Calculated values of the mean nearest-neighbour distance, maximum atomic spin moment and work function are given below for 6 films that contain titanium. They were obtained with PBEsol, using GPAW.

```
crystal         crystal structure                     film  mean nearest-neighbour distance (Å)  max. spin moment of an atom (μB)  work function (eV)
TiVO4(100)                  I-4m2                    5.6 Å                                 1.84                              0.80                4.70
HfTiCrN3(010)                Imm2                    6.5 Å                                 2.08                              2.56                3.06
TiFeSb(110)          half-Heusler                   10.4 Å                                 2.44                              1.64                4.16
TiCrSe2(11-20)              P-3m1                    3.6 Å                                 2.48                              3.12                4.33
TiMnGa2(110)                 Pmmm                    6.6 Å                                 2.62                              2.80                4.48
HfTiZn(001)                     –  11 Å, Hf at the surface                                 2.77                              0.11                4.32
```

Of all entries, the mean nearest-neighbour distance of HfTiZn(001) is the largest, with 2.77 Å. The mean nearest-neighbour distance of TiVO4(100) is the smallest, with 1.84 Å. The maximum atomic spin moment and the mean nearest-neighbour distance do not appear to be related in any clear way for the crystals listed here.